We used MACE with MACE-MPA-0+D3(BJ) to calculate the Debye temperature, volume per atom and Poisson's ratio of 11 crystals of three elements. The table shows the values. Mean atomic masses are taken from the formulas, not from the calculations.

```
crystal   structure  elastic Debye temperature (K)  volume per atom (Å³)  Poisson's ratio  mean atomic mass (u)
ScInN2         Imma                            618                  11.9            0.243                 46.95
Sc3TaO7        Cmmm                            598                  11.8            0.281                 38.89
SiSnC2        P-4m2                            561                  13.0            0.265                 42.70
SiTeO4         Cmmm                            557                  11.0            0.349                 36.61
NiRuSi2        P2_1                            522                  11.8            0.323                 53.98
Mg6SiGe2       Immm                            432                  20.6            0.240                 35.46
Ga4AsP3        Amm2                            367                  20.9            0.288                 55.84
GaAlAs2      Pmn2_1                            333                  22.8            0.308                 61.64
Zn5TeC2       P-62m                            241                  16.7            0.351                 59.82
Y4As2Se3      P-6m2                            192                  27.0            0.367                 82.49
InAgSe2       P-4m2                            136                  27.8            0.415                 95.16
```

ScInN2 has the highest Debye temperature, at 618 K, and InAgSe2 the lowest, at 136 K. There is a tendency for the volume per atom to decrease as the Debye temperature increases.

For ScInN2 and SiTeO4 the order is not as expected. ScInN2 has a higher Debye temperature (618 K against 557 K) and a larger volume per atom (11.9 Å³ against 11.0 Å³). Crystals that contain silicon (4 of them) have a mean Debye temperature of 518 K, compared with 355 K for the others.